### Computed minimum direct gaps of crystals that contain sulfur

The table lists the minimum direct gaps of 17 crystals that contain sulfur, calculated with rev-vdW-DF2 in VASP. All calculations used structures previously relaxed with r2SCAN+D3(BJ). The mean atomic mass was not a result of the calculations but followed from the chemical formula.

| crystal | minimum direct gap (eV) | mean atomic mass (u) |
|---|---|---|
| In2SeS (R3m) | 0.5 | 85.2 |
| SnSeS (Cm) | 0.7 | 76.6 |
| HfPtS4 (C2/m) | 0.8 | 83.6 |
| ZrHfS4 (C2/m) | 0.9 | 66.3 |
| ZrHfTiS6 (R3) | 1.0 | 56.7 |
| HfSn3S8 (C2/m) | 1.0 | 65.9 |
| GeSn3S8 (P2/m) | 1.0 | 57.1 |
| Zr3SeS5 (R3) | 1.2 | 57.0 |
| H5C9SClO (P-1) | 1.3 | 11.6 |
| Mo4Se7S (R3m) | 1.4 | 80.7 |
| W3MoSeS7 (P3m1) | 1.4 | 79.2 |
| Hf3SeS5 (R3) | 1.5 | 86.1 |
| WMoSeS3 (Cm) | 1.5 | 75.8 |
| WMoS4 (P-6m2) | 1.5 | 68.0 |
| WTeS (R3m) | 1.6 | 114.5 |
| HfSnS4 (P-3m1) | 1.6 | 70.9 |
| CS2 (rutile) | 2.9 | 25.4 |

No clear relation between the mean atomic mass and the minimum direct gap was found in this table. The crystals In2SeS and Hf3SeS5 had nearly the same mean atomic mass (85.2 u and 86.1 u) but clearly different values of minimum direct gap (0.5 eV and 1.5 eV). Among these crystals, the minimum direct gap was largest for CS2, with 2.9 eV, and smallest for In2SeS, with 0.5 eV.